Calculated electron affinity, band gap and ionisation energy, films with (001) faces

The table covers 9 films with (001) faces. Their electron affinity, band gap and ionisation energy were not measured but calculated, using PBE0@PBE as implemented in GPAW 26.7.0. Before these calculations, all structures were relaxed with PBE.

| crystal | crystal structure | film | electron affinity (eV) | band gap (eV) | ionisation energy (eV) |
|---|---|---|---|---|---|
| KClO4(001) | Pnma | 11.2 Å | 0.930 | 8.186 | 9.1 |
| YNbO4(001) | P2/c | 5.3 Å | 2.152 | 6.715 | 8.9 |
| SrMoO4(001) | I4_1/a | 9.1 Å | 2.560 | 6.241 | 8.8 |
| HfGeO4(001) | I4_1/a | 5.3 Å | 3.239 | 5.851 | 9.1 |
| NaLuO2(001) | I4_1/amd | 10.1 Å | 0.979 | 5.160 | 6.1 |
| TlBr(001) | rock salt | 10.2 Å | 2.362 | 4.153 | 6.5 |
| Ge3SO5(001) | – | 11 Å, S at the surface | 4.645 | 3.543 | 8.2 |
| Ge3SeO5(001) | – | 11 Å, Se at the surface | 4.361 | 3.120 | 7.5 |
| SiGe6(001) | C2/m | 9.2 Å, H-capped | 3.046 | 2.011 | 5.1 |

A larger band gap tended to go with a higher ionisation energy in this table. NaLuO2(001) and Ge3SO5(001) did not fit this. The band gap of NaLuO2(001) was larger (5.160 eV against 3.543 eV), but its ionisation energy, 6.1 eV, was lower than the 8.2 eV of Ge3SO5(001). The largest band gap in the table belonged to KClO4(001) (8.186 eV), the smallest to SiGe6(001) (2.011 eV). The 4 crystals that contain germanium had a mean band gap of 3.631 eV, the others one of 6.091 eV.